The table below lists the densities of states near the Fermi level of 10 crystals of four elements, as calculated with r2SCAN in GPAW. The column for mean atomic mass is included for comparison. It is fixed by the formula rather than obtained from the calculations.

| crystal | mean atomic mass (u) | DOS within 0.2 eV of the Fermi level (states/eV per atom) |
|---|---|---|
| AlIn3Sb3P (P3m1) | 96.0 | 0.032 |
| K2TaBiO6 (P4/mmm) | 56.4 | 0.136 |
| Ba2AuSbSe4 (Pmmm) | 113.7 | 0.197 |
| NbVW2Si5 (Cm) | 72.4 | 0.270 |
| Ca3Zr3In2C2 (P-4m2) | 64.8 | 0.277 |
| Ti2NbSiC4 (P3m1) | 33.1 | 0.437 |
| Nb2VCN2 (I4/mmm) | 46.1 | 0.495 |
| Hf2VPtSi4 (Pm) | 89.4 | 0.510 |
| Hf3Ta3C2N (P3) | 124.0 | 0.572 |
| Fe4Co2SiGe (P-4m2) | 55.2 | 0.591 |

No crystal in the table exceeds Fe4Co2SiGe in density of states near the Fermi level, which reaches 0.591 states/eV per atom there, and none falls below AlIn3Sb3P, at 0.032 states/eV per atom. In this table, mean atomic mass and density of states near the Fermi level show no clear relation to each other. The 4 crystals that contain silicon have a mean density of states near the Fermi level of 0.452 states/eV per atom, the others one of 0.285 states/eV per atom.